For 17 crystals that contain aluminium, the band gaps given below were obtained from PBEsol calculations carried out in GPAW 26.7.0. The crystal structures used here had previously been relaxed with r2SCAN. No calculation is needed for the mean atomic mass, which follows from the composition given by the formula.

| crystal | structure | band gap (eV) | mean atomic mass (u) |
|---|---|---|---|
| AlN | rock salt | 4.54 | 20 |
| KAlMo2O8 | P-3m1 | 3.62 | 32 |
| LaNb2AlO8 | Cm | 2.95 | 40 |
| AlGa2P3 | C2 | 1.54 | 43 |
| Al2GaInP4 | Pm | 1.47 | 45 |
| Al4GaInAs2P4 | C2 | 1.37 | 47 |
| AlAgSe2 | I-42d | 1.12 | 73 |
| Al2GaSb3 | Imm2 | 0.80 | 81 |
| Al2Ga3Sb5 | C2 | 0.54 | 87 |
| Al2Ga3Sb5 | Imm2 | 0.52 | 87 |
| Al3SbAsP | P3m1 | 0.50 | 51 |
| YScAlN3 | C2/m | 0.29 | 34 |
| AlGa6In5Sb9As3 | Cm | 0.00 | 98 |
| AlIn2Sb2As | Imm2 | 0.00 | 96 |
| SrAl2SnO6 | P4/mmm | 0.00 | 36 |
| AlGaIn2Sb4 | Cm | 0.00 | 102 |
| Ti2TaAlW4 | P4/mmm | 0.00 | 130 |

Separating the 7 crystals that contain antimony from the others gives mean band gaps of 0.34 eV and 1.69 eV, respectively. A larger band gap is, for most entries, accompanied by a lower mean atomic mass. Al2GaSb3 and SrAl2SnO6 run counter to this tendency. With 0.80 eV, Al2GaSb3 has a larger band gap than SrAl2SnO6 with 0.00 eV, but a higher mean atomic mass: 81 u compared with 36 u.